Calculated mean nearest-neighbour distance, density and formation energy, crystals of space group I4/mmm that contain oxygen

This data set holds 9 crystals of space group I4/mmm that contain oxygen with their mean nearest-neighbour distance, density and formation energy, all calculated with SevenNet-l3i5+D3(BJ) using SevenNet.

| crystal | mean nearest-neighbour distance (Å) | density (g/cm³) | formation energy (eV/atom) |
|---|---|---|---|
| Bi2SeO2 | 2.5158 | 9.526 | -1.0783 |
| Sr4Bi2O | 2.8641 | 5.984 | -1.5417 |
| Sr4P2O | 2.6789 | 3.921 | -1.6150 |
| Sr4Sb2O | 2.8187 | 4.850 | -1.6446 |
| Sr4As2O | 2.7188 | 4.530 | -1.6823 |
| Nb2O5 | 1.9291 | 3.233 | -2.3388 |
| Ta2O5 | 1.9172 | 5.480 | -2.6487 |
| Ba4ZrHf2PbO12 | 2.2595 | 7.706 | -3.0202 |
| Na2La2Zr3O10 | 2.1215 | 4.998 | -3.0537 |

The largest mean nearest-neighbour distance in the table belonged to Sr4Bi2O (2.8641 Å), the smallest to Ta2O5 (1.9172 Å). In most pairs of crystals, the one with the higher formation energy also had the larger mean nearest-neighbour distance. An example that did not follow was Bi2SeO2 against Sr4Sb2O. The formation energy was -1.0783 eV/atom for Bi2SeO2 and -1.6446 eV/atom for Sr4Sb2O, yet the mean nearest-neighbour distance of Bi2SeO2 (2.5158 Å) was smaller than that of Sr4Sb2O (2.8187 Å). Likewise, Nb2O5 had a higher formation energy than Ba4ZrHf2PbO12, -2.3388 eV/atom compared with -3.0202 eV/atom. Its mean nearest-neighbour distance, at 1.9291 Å, was nevertheless smaller than the 2.2595 Å recorded for Ba4ZrHf2PbO12. For the series Sr4P2O 2.6789 Å, Sr4As2O 2.7188 Å, Sr4Sb2O 2.8187 Å, Sr4Bi2O 2.8641 Å, where one element was replaced by the next heavier one in its group each time, the mean nearest-neighbour distance rose throughout.